### Crystals that contain silicon, Poisson's ratio, mean nearest-neighbour distance, shear modulus and Debye temperature

For 11 crystals that contain silicon I computed the Poisson's ratio, mean nearest-neighbour distance, shear modulus and Debye temperature using MACE-MPA-0 as implemented in MACE. The values are collected below.

```
crystal               Poisson's ratio  mean nearest-neighbour distance (Å)  shear modulus (GPa)  elastic Debye temperature (K)
HfWSiGe (Pmmm)                   0.35                               2.6316                59.61                            297
HfSi2Ge4SnO16 (C2/m)             0.25                               1.8817               126.67                            692
Si5Sn2Pb (Cmm2)                  0.35                               2.4955                18.78                            227
Pd2SiGe (Pmm2)                   0.35                               2.5294                41.46                            297
Si3Ge3Sn2 (Cm)                   0.30                               2.4543                29.33                            291
TaCoSi2Ge2 (R3m)                 0.33                               2.3834                55.70                            356
MnAlCoSi (F-43m)                 0.28                               2.4396                95.77                            580
HfTaNb2Si8 (Imm2)                0.28                               2.5283                90.67                            481
Zr2Si3GeN8 (Pm)                  0.29                               1.8113                55.30                            514
ScInSi2O7 (C2/m)                 0.31                               1.7290                65.50                            581
NiSiN2 (P3m1)                    0.34                               1.7847                53.07                            518
```

There is a tendency for the Debye temperature to be lower in crystals whose mean nearest-neighbour distance is larger, but it does not hold for every pair. An exception I find is HfWSiGe, whose mean nearest-neighbour distance (2.6316 Å) is larger than that of Si5Sn2Pb (2.4955 Å) while its Debye temperature (297 K) is higher than that of Si5Sn2Pb (227 K). A further exception appears when I compare HfSi2Ge4SnO16 with NiSiN2. HfSi2Ge4SnO16 has the larger mean nearest-neighbour distance of the two, 1.8817 Å against 1.7847 Å, yet the Debye temperature of HfSi2Ge4SnO16 is higher, with 692 K against 518 K for NiSiN2. I note that Si3Ge3Sn2 and MnAlCoSi share nearly the same mean nearest-neighbour distance (2.4543 Å, 2.4396 Å) but differ clearly in Debye temperature (291 K, 580 K). The mean nearest-neighbour distance ranges from 1.7290 Å for ScInSi2O7 to 2.6316 Å for HfWSiGe.